Table of density and volume per atom: crystals of space group P6_3/mmc

Using VASP, the density and volume per atom of 10 crystals of space group P6_3/mmc were calculated with PBE+D3(BJ). The results are set out in the table below.

| crystal | density (g/cm³) | volume per atom (Å³) |
|---|---|---|
| BiF3 | 8.5 | 13.03 |
| BP | 2.3 | 15.34 |
| SiC | 2.1 | 15.83 |
| Ag3Au | 12.7 | 16.98 |
| CuS2 | 4.1 | 17.35 |
| TiS2 | 3.4 | 18.32 |
| MoSe2 | 7.1 | 19.74 |
| SiSe2 | 5.2 | 19.74 |
| ZrS2 | 4.0 | 21.60 |
| SrAgAs | 6.2 | 24.18 |

- Of all the crystals listed, Ag3Au has the highest density (12.7 g/cm³) and SiC the lowest (2.1 g/cm³).
- Ordering the crystals by volume per atom does not bring any evident order to their density.
- Density follows directly from two quantities: the mean atomic mass and the volume per atom. Dividing the first, in u, by the second, in Å³, and multiplying by 1.6605 yields g/cm³.